### Minimum optical phonon frequency, birefringence and effective electron mass, crystals of space group P-3m1 that contain oxygen

14 crystals of space group P-3m1 that contain oxygen. Columns: minimum optical phonon frequency, birefringence and effective electron mass. Values calculated with PBEsol, run in the unnamed plane-wave code.

| crystal | min. optical phonon at Γ (cm⁻¹) | birefringence, extraordinary less ordinary index | electron mass (mₑ) |
|---|---|---|---|
| Ca2MgO3 | 162 | 0.00 | 0.66 |
| Y2O3 | 140 | -0.04 | 0.78 |
| Ba3ZrSn2O9 | 94 | 0.00 | 0.33 |
| Ba3TiSn2O9 | 94 | -0.01 | 0.35 |
| Ba3HfSn2O9 | 94 | 0.00 | 0.29 |
| Ba3Zr2HfO9 | 83 | 0.00 | 0.48 |
| Ba3Zr2TiO9 | 82 | 0.00 | 0.60 |
| SrCaO2 | 80 | 0.05 | 0.73 |
| Ba3Zr2PbO9 | 30 | 0.00 | 0.64 |
| K3NaSe2O8 | 20 | 0.02 | 0.55 |
| ScInW2O8 | 15 | -0.09 | 1.18 |
| K3NaTe2O8 | -50 | 0.02 | 0.54 |
| Ba3HfTi2O9 | -56 | -0.01 | 0.62 |
| Ba2Ti3PbO9 | -166 | -0.01 | 0.60 |

Of all entries, Ca2MgO3 has the highest minimum optical phonon frequency and Ba2Ti3PbO9 the lowest (162 cm⁻¹ and -166 cm⁻¹). In this set, effective electron mass does not follow minimum optical phonon frequency in any clear way. Convention for the table: imaginary phonon frequencies are given with a negative sign. Their presence indicates that the structure is not stable in this form.